# Calculated formation energy and lattice parameter a for crystals of space group Pc that contain oxygen

Entries: 10 crystals of space group Pc that contain oxygen. For each, formation energy and lattice parameter a as calculated with PBE (unnamed code).

```
crystal,formation energy (eV/atom),a (Å)
TaAsP4O10,-1.6483,7.92
TaSbP4O10,-1.6675,7.87
TaBiP4O10,-1.6748,7.82
Ba4FeNiO8,-2.0221,6.12
AlGaGeO5,-2.1100,5.83
AlGaSiO5,-2.5363,5.71
TiVO4,-2.6610,5.49
ZrHfO4,-3.4407,5.18
ZrWO4,-2.4525,5.09
HfWO4,-2.4600,5.07
```

Where the lattice parameter a is larger, the formation energy is mostly higher too. AlGaSiO5 and ZrWO4 go against the trend. Lattice parameter a: 5.71 Å and 5.09 Å. Formation energy: −2.5363 eV/atom and −2.4525 eV/atom, so the formation energy of AlGaSiO5 is lower. Averaged over the 3 crystals that contain tantalum, the lattice parameter a is 7.87 Å. Over the rest it is 5.50 Å.